## Films with (010) faces: mean nearest-neighbour distance and surface energy

MACE-MPA-0 calculations in MACE 0.3.16 give the mean nearest-neighbour distance and surface energy of the 10 films with (010) faces listed here.

```
crystal       crystal structure    film  mean nearest-neighbour distance (Å)  surface energy (J/m²)
In2Te2S(010)                 Cm   8.5 Å                               2.6148                  0.148
TaMo(010)                  Cmmm   9.3 Å                               2.7477                  2.704
ZrTaC2(010)                C2/m   4.8 Å                               2.2050                  3.133
NiPdGe2(010)             P2_1/m   7.0 Å                               2.3875                  1.139
Ta2WCN2(010)               Amm2   4.4 Å                               2.0934                  2.616
Mg4ZnO5(010)               Immm   8.4 Å                               2.1194                  0.730
Nb2AsP(010)                Imm2   3.4 Å                               2.4707                  1.831
W3Mo(010)                  Cmmm   4.5 Å                               2.6420                  2.982
ZrO2(010)                P2_1/c  10.5 Å                               2.0611                  2.118
NiRuGe2(010)             Pmc2_1  12.3 Å                               2.4093                  2.110
```

The largest mean nearest-neighbour distance in the table belongs to TaMo(010), 2.7477 Å, the smallest to ZrO2(010), 2.0611 Å. In this table, surface energy and mean nearest-neighbour distance show no clear relation.